The table holds the outward shift of the neighbours and density of states near the Fermi level of 20 point defects in crystals that contain nickel. All values are my own calculations with PBEsol, run in the unnamed code.

| crystal | crystal structure | defect | mean outward shift of neighbours (Å) | DOS within 0.4 eV of the Fermi level (states/eV per atom) |
|---|---|---|---|---|
| LiNiP2O7 | C2 | O vacancy (site 3 of 4), cell of 32 atoms | 0.956 | 0.27 |
| NiPd2RuGe2 | P-4m2 | Ru-on-Ni antisite, cell of 24 atoms | 0.078 | 0.77 |
| YNi2B2C | I4/mmm | Ni vacancy, cell of 29 atoms | 0.051 | 0.38 |
| NiPd | C2/m | Pd-on-Ni antisite (next to 5 Ni and 7 Pd), cell of 24 atoms | 0.044 | 1.43 |
| CoNi3Si4 | Pm | Si-on-Ni antisite (site 3 of 3), cell of 32 atoms | 0.041 | 0.32 |
| Co5NiS8 | F-43m | Co vacancy (6-fold site), cell of 27 atoms | 0.037 | 0.60 |
| Al3NiRu | I4mm | Ru-on-Ni antisite, cell of 25 atoms | 0.003 | 0.31 |
| Co3NiB2 | Cmmm | Ni-on-Co antisite (site 3 of 3), cell of 36 atoms | 0.001 | 0.98 |
| Al5Ni3 | C2/m | Al vacancy (next to 6 Al and 6 Ni), cell of 31 atoms | -0.002 | 0.42 |
| Ni7PdSi4Ge4 | Pm | Ge vacancy (next to 6 Ni and 2 Si), cell of 31 atoms | -0.005 | 0.31 |
| CoNiSi4 | P4/mmm | Si vacancy, cell of 23 atoms | -0.006 | 0.31 |
| Mn3Ni2Si | Fd-3m | Si-on-Ni antisite, cell of 24 atoms | -0.008 | 0.81 |
| AlNi | CsCl type | Al vacancy, cell of 31 atoms | -0.012 | 0.47 |
| NiIr2Si6 | I4/mmm | Ni-on-Si antisite (next to 2 Ir, 2 Ni and 6 Si), cell of 36 atoms | -0.013 | 0.37 |
| GaNi7P2 | I4/mmm | Ni vacancy (12-fold site), cell of 49 atoms | -0.014 | 0.53 |
| Ni3PdSi4 | Pm | Si vacancy (site 2 of 4), cell of 31 atoms | -0.021 | 0.29 |
| FeNi4Pd2Pt | Pmm2 | Fe vacancy, −0.5% biaxial strain in the (010) plane, cell of 31 atoms | -0.024 | 1.18 |
| MnNi9Pt2 | Cmmm | Pt vacancy, cell of 23 atoms | -0.057 | 1.37 |
| Ni3PdSi2Ge2 | Pm | Pd vacancy, cell of 31 atoms | -0.089 | 0.31 |
| CoNi2Si6 | Immm | Ni vacancy, cell of 35 atoms | -0.110 | 0.21 |

The Pd-on-Ni antisite in NiPd has the highest density of states near the Fermi level in the table, 1.43 states/eV per atom, and the Ni vacancy in CoNi2Si6 the lowest, 0.21 states/eV per atom. In this set the density of states near the Fermi level does not follow the outward shift of the neighbours in any clear way. For the 8 entries that contain silicon, the mean density of states near the Fermi level comes to 0.37 states/eV per atom, compared with 0.73 states/eV per atom for all others.